**Debye temperature and elastic constant C11 of crystals that contain gallium from calculation**

The table below collects the calculated Debye temperature and elastic constant C11 of 6 crystals that contain gallium, obtained with PBE+D3 in SIESTA 5.4.2.

| crystal | elastic Debye temperature (K) | C11 (GPa) |
|---|---|---|
| LiGaTe2 (I-42d) | 197.61 | 49 |
| Ga2CdSe4 (I-4) | 213.69 | 53 |
| GaSb (zinc blende) | 253.04 | 78 |
| GaAs (zinc blende) | 334.33 | 107 |
| Ga3SbAs2 (I-4m2) | 294.10 | 111 |
| GaP (zinc blende) | 423.88 | 125 |

Crystals with a higher elastic constant C11 mostly have a higher Debye temperature as well. An exception appears with Ga3SbAs2 and GaAs. Although Ga3SbAs2 has the higher elastic constant C11 (111 GPa against 107 GPa), its Debye temperature of 294.10 K is lower than the 334.33 K of GaAs. With 125 GPa, GaP has the highest elastic constant C11 in the table, and LiGaTe2 has the lowest, at 49 GPa. Going down the group in the series GaP 125 GPa, GaAs 107 GPa, GaSb 78 GPa, the elastic constant C11 decreases throughout.